### A table of formation energy and volume per atom for crystals that contain platinum

For 14 crystals that contain platinum, formation energy and volume per atom were computed with VASP at the r2SCAN+D3(BJ) level and are collected below.

| crystal | structure | formation energy (eV/atom) | volume per atom (Å³) |
|---|---|---|---|
| Hf2PtS6 | C2/m | −1.3798 | 21.1 |
| HfPtSe4 | C2/m | −0.9110 | 23.7 |
| TiPtTe2S2 | P2/m | −0.7576 | 23.5 |
| TiPt2Se4S2 | Cm | −0.7355 | 20.9 |
| PtW3Se3S5 | P3m1 | −0.5842 | 19.1 |
| TaPtTe2S2 | P2/m | −0.5317 | 24.1 |
| Pt2Se3S | P2_1/m | −0.4563 | 20.5 |
| Pt4Se7S | Pm | −0.4502 | 20.7 |
| PtSe2 | CdI2 type | −0.4455 | 21.0 |
| PtSnSe4 | P3m1 | −0.4304 | 24.1 |
| Pt2TeSeS2 | C2/m | −0.4273 | 21.8 |
| PtSnTe2S2 | P2/m | −0.4217 | 25.7 |
| PdPtTe2S2 | Pm | −0.3804 | 21.1 |
| Ni2PtSe6 | R-3 | −0.3678 | 18.8 |

No clear relation between formation energy and volume per atom is apparent in this table. Crystals that contain tellurium (5 in total) have a mean volume per atom of 23.2 Å³, against 21.1 Å³ for the others.